Collected here are the band gap and surface energy of 13 films that contain antimony, as obtained from LDA calculations in VASP.

```
crystal	crystal structure	film	band gap (eV)	surface energy (J/m²)
LaAuSb2(100)	P4/nmm	4.4 Å	0.0	0.911
Li2TaSbN4(010)	C2/m	4.6 Å	0.0	2.364
GdSb(001)	rock salt	12.2 Å	0.0	0.710
GaSb(11-20)	wurtzite	6.4 Å	0.4	0.605
Sb4Te3S3(010)	C2/m	6.1 Å	0.0	0.536
AlIn2SbAs2(010)	Imm2	6.4 Å	0.0	0.700
PdSb(11-20)	NiAs type	6.1 Å	0.0	1.091
ZnCdSb3I(010)	Cc	10.0 Å	0.3	0.643
TaNbSb2(100)	Imm2	5.5 Å	0.0	1.924
Al2InSb3(11-20)	P3m1	4.4 Å	1.3	0.538
Sb4Te3Se3(010)	Cm	6.2 Å	0.3	0.460
InNi4Sb(11-20)	P-6m2	4.2 Å	0.0	1.326
Ni3Sn2Sb2(001)	C2/m	15.1 Å	0.0	0.918
```

Where the band gap is larger, the surface energy is mostly lower. Compared with Sb4Te3S3(010), ZnCdSb3I(010) has the larger band gap (0.3 eV against 0.0 eV). Even so, its surface energy is higher: 0.643 J/m² against 0.536 J/m². Li2TaSbN4(010) has the highest surface energy in the table, 2.364 J/m², and Sb4Te3Se3(010) the lowest surface energy, 0.460 J/m².